Table of calculated formation energy and volume per atom for crystals that contain tellurium

We calculated the formation energy and volume per atom of 10 crystals that contain tellurium using rev-vdW-DF2 as implemented in VASP, and the results are collected in the following table.

```json
[
  {"crystal": "Zr2TeSeS2", "structure": "Cm", "formation energy (eV/atom)": -1.4061, "volume per atom (Å³)": 25.185},
  {"crystal": "Ta4TeS7", "structure": "R3m", "formation energy (eV/atom)": -1.0792, "volume per atom (Å³)": 20.540},
  {"crystal": "Nb4TeSe4S3", "structure": "P3m1", "formation energy (eV/atom)": -0.9260, "volume per atom (Å³)": 21.574},
  {"crystal": "Mo2TeS3", "structure": "P-3m1", "formation energy (eV/atom)": -0.7858, "volume per atom (Å³)": 19.583},
  {"crystal": "GeSnTe2", "structure": "Pmc2_1", "formation energy (eV/atom)": -0.1629, "volume per atom (Å³)": 29.981},
  {"crystal": "InGe2BiTe5", "structure": "R3m", "formation energy (eV/atom)": -0.1566, "volume per atom (Å³)": 30.699},
  {"crystal": "WMoTe4", "structure": "Pmma", "formation energy (eV/atom)": -0.1558, "volume per atom (Å³)": 25.417},
  {"crystal": "Ge2TeSe", "structure": "Pmn2_1", "formation energy (eV/atom)": -0.1384, "volume per atom (Å³)": 26.112},
  {"crystal": "W3MoTe8", "structure": "Imm2", "formation energy (eV/atom)": -0.1041, "volume per atom (Å³)": 25.433},
  {"crystal": "GeTe", "structure": "wurtzite", "formation energy (eV/atom)": 0.0784, "volume per atom (Å³)": 34.205}
]
```

The volume per atom is largest for GeTe (34.205 Å³) and smallest for Mo2TeS3 (19.583 Å³). A larger volume per atom is mostly found in crystals whose formation energy is also higher. This trend does not hold for every pair, however. Of Mo2TeS3 and Zr2TeSeS2, Mo2TeS3 has the higher formation energy (-0.7858 eV/atom against -1.4061 eV/atom), yet its volume per atom (19.583 Å³) is smaller than that of Zr2TeSeS2 (25.185 Å³).

Some of these crystals exist only on paper, and calculations of this kind cannot show whether all of them can be made.